This entry covers 9 point defects in crystals that contain germanium. Their distance to the site's neighbours and change in volume per atom were calculated with r2SCAN, using the unnamed code.

<table>
<tr><th>crystal</th><th>crystal structure</th><th>defect</th><th>mean distance to neighbours (Å)</th><th>change in volume (%)</th></tr>
<tr><td>GeSn</td><td>wurtzite</td><td>P-doped, cell of 36 atoms</td><td>2.6337</td><td>-0.10</td></tr>
<tr><td>Si4GeSn</td><td>P3m1</td><td>As-doped, cell of 24 atoms</td><td>2.4868</td><td>0.56</td></tr>
<tr><td>Si2Ge2Sn</td><td>R3m</td><td>P-doped, cell of 30 atoms</td><td>2.5333</td><td>0.58</td></tr>
<tr><td>Si4Ge5Sn</td><td>I-4m2</td><td>Al-doped, cell of 30 atoms</td><td>2.4637</td><td>0.71</td></tr>
<tr><td>Ge7Pb</td><td>Pmm2</td><td>As-doped, cell of 32 atoms</td><td>2.6337</td><td>0.90</td></tr>
<tr><td>NiPtGe</td><td>Pmmn</td><td>25% Cu</td><td>2.6721</td><td>1.20</td></tr>
<tr><td>Si5GeN8</td><td>Pm</td><td>C-doped, cell of 28 atoms</td><td>1.8211</td><td>1.31</td></tr>
<tr><td>Ag2GeS3</td><td>Cmc2_1</td><td>Br-doped, cell of 48 atoms</td><td>2.5297</td><td>1.36</td></tr>
<tr><td>Zn2SiGeAs4</td><td>I-4</td><td>Bi-doped, cell of 32 atoms</td><td>2.7466</td><td>2.76</td></tr>
</table>

Knowing the distance to the site's neighbours of a crystal in this table says little about its change in volume per atom. Split the table into the 4 crystals that contain tin and the rest. The mean change in volume per atom is 0.44 % for the first group and 1.51 % for the second. The change in volume per atom is largest for Bi-doped Zn2SiGeAs4, with 2.76 %. It is smallest for P-doped GeSn, with -0.10 %.